### Table of mean nearest-neighbour distance and work function for films that contain titanium

Using Quantum ESPRESSO, the mean nearest-neighbour distance and work function of 8 films that contain titanium were calculated with PBEsol. The results are tabulated below.

| crystal | crystal structure | film | mean nearest-neighbour distance (Å) | work function (eV) |
|---|---|---|---|---|
| ZrTiSi2(100) | Pmn2_1 | 3.7 Å | 2.50 | 4.1 |
| Ti3In(0001) | – | 7 Å, In at the surface | 2.85 | 4.3 |
| Ti2SO(010) | Imm2 | 9.2 Å | 2.12 | 3.7 |
| TiNi3(0001) | P6_3/mmc | 14.4 Å | 2.45 | 5.1 |
| Ti2CO(10-10) | R-3m | 5.2 Å | 1.95 | 4.1 |
| TiNb3Al2Ru6(10-10) | P-3m1 | 3.8 Å | 2.46 | 4.3 |
| Ti2AlN(11-20) | P6_3/mmc | 5.9 Å | 2.16 | 3.4 |
| TiRuO4(100) | Cmmm | 6.5 Å | 1.87 | 5.7 |

No clear relation between the work function and the mean nearest-neighbour distance is seen in this table. At the top of the range in work function stands TiRuO4(100) with 5.7 eV. At the bottom stands Ti2AlN(11-20) with 3.4 eV.